**How crystals that contain hafnium compare in mean nearest-neighbour distance, density and formation energy**

Here we compare 8 crystals that contain hafnium by their mean nearest-neighbour distance, density and formation energy. Every value comes from a PBEsol calculation in VASP.

| crystal | structure | mean nearest-neighbour distance (Å) | density (g/cm³) | formation energy (eV/atom) |
|---|---|---|---|---|
| Hf3TiN4 | R-3m | 2.21 | 12.228 | -1.957 |
| HfCuSn | P6_3/mmc | 2.70 | 11.251 | -0.325 |
| HfSn | P2_13 | 2.91 | 11.288 | -0.356 |
| Zr3HfSi8 | Amm2 | 2.56 | 5.776 | -0.737 |
| HfTi3Si8 | Amm2 | 2.50 | 5.241 | -0.661 |
| ScHf5 | P-62m | 3.08 | 11.977 | -0.012 |
| HfTi3Se8 | P1 | 2.52 | 6.509 | -1.003 |
| HfNi2Si | Pmma | 2.42 | 10.155 | -0.641 |

Where the formation energy is higher, the mean nearest-neighbour distance tends to be larger too. Compare HfNi2Si with Zr3HfSi8. The formation energy is higher for HfNi2Si, -0.641 eV/atom against -0.737 eV/atom, and still the mean nearest-neighbour distance of HfNi2Si is smaller: 2.42 Å against 2.56 Å. On average, the formation energy comes to -1.207 eV/atom for the 3 crystals that contain titanium and to -0.414 eV/atom for the rest.